We calculated the minimum direct gaps of 14 crystals that contain oxygen with WC in Elk 10.4.9 and give the results in the table. All structures used here come from an earlier relaxation with r2SCAN. The column for mean atomic mass is taken from the formula alone.

```
crystal	mean atomic mass (u)	minimum direct gap (eV)
SrSnO3 (cubic perovskite)	51	2.10
HfO2 (fluorite)	70	3.70
BaTiO3 (cubic perovskite)	47	1.87
BiOF (R-3m)	81	3.09
MgGeO2 (R-3m)	32	1.41
TiGeO3 (cubic perovskite)	34	2.09
SnPbO3 (P4mm)	75	2.11
SnPbO3 (cubic perovskite)	75	2.44
HfPbO3 (P4mm)	87	2.57
VInO4 (Cmmm)	38	0.60
BaTiO3 (Amm2)	47	2.66
SrO (rock salt)	52	3.31
SnO2 (P4_2/nmc)	50	1.13
Ti2N2O (I4/mmm)	28	0.98
```

As a tendency, the crystals with the larger minimum direct gaps are also those with the higher mean atomic masses, with some exceptions. Compare HfO2 and HfPbO3: the minimum direct gap is 3.70 eV for HfO2 and 2.57 eV for HfPbO3, while the mean atomic mass is 70 u and 87 u. So here the larger minimum direct gap goes with the lower mean atomic mass. TiGeO3 and SnO2 likewise do not follow the pattern. TiGeO3 has a larger minimum direct gap than SnO2 (2.09 eV and 1.13 eV), while its mean atomic mass is lower, at 34 u for TiGeO3 and 50 u for SnO2. For TiGeO3 the minimum direct gap is 2.09 eV and the mean atomic mass 34 u. For SnPbO3 (P4mm) the minimum direct gap is about the same, 2.11 eV, but the mean atomic mass is 75 u. No crystal here has a minimum direct gap above that of HfO2, which is 3.70 eV, and none has one below that of VInO4, which is 0.60 eV.